Using LAK in VASP, mean nearest-neighbour distance and effective electron mass were calculated for 15 crystals of space group F-43m, and the table gives the results.

| crystal | mean nearest-neighbour distance (Å) | electron mass (mₑ) |
|---|---|---|
| CsRbPtI6 | 3.03 | 0.35 |
| TaPbSbO6 | 2.07 | 0.35 |
| BaTaSbO6 | 2.09 | 0.36 |
| SrTaSbO6 | 2.06 | 0.37 |
| BaSrHfSnO6 | 2.24 | 0.37 |
| BaSrZrPbO6 | 2.28 | 0.37 |
| GeCO4 | 1.43 | 0.50 |
| SiGeO4 | 1.62 | 0.51 |
| KSrZrNbO6 | 2.19 | 0.54 |
| NaSrHfNbO6 | 2.19 | 0.57 |
| BaSrZrTiO6 | 2.18 | 0.70 |
| LiLaHfTiO6 | 2.13 | 0.71 |
| NaLaHfTiO6 | 2.14 | 0.71 |
| KLaHfTiO6 | 2.15 | 0.72 |
| BaSrHfTiO6 | 2.18 | 0.76 |

CsRbPtI6 shows the largest mean nearest-neighbour distance here (3.03 Å), GeCO4 the smallest (1.43 Å). Across the table, the mean nearest-neighbour distance and the effective electron mass vary without a clear connection. Replacing one element by the next heavier member of its group, as in LiLaHfTiO6 2.13 Å, NaLaHfTiO6 2.14 Å, KLaHfTiO6 2.15 Å, raises the mean nearest-neighbour distance at every step.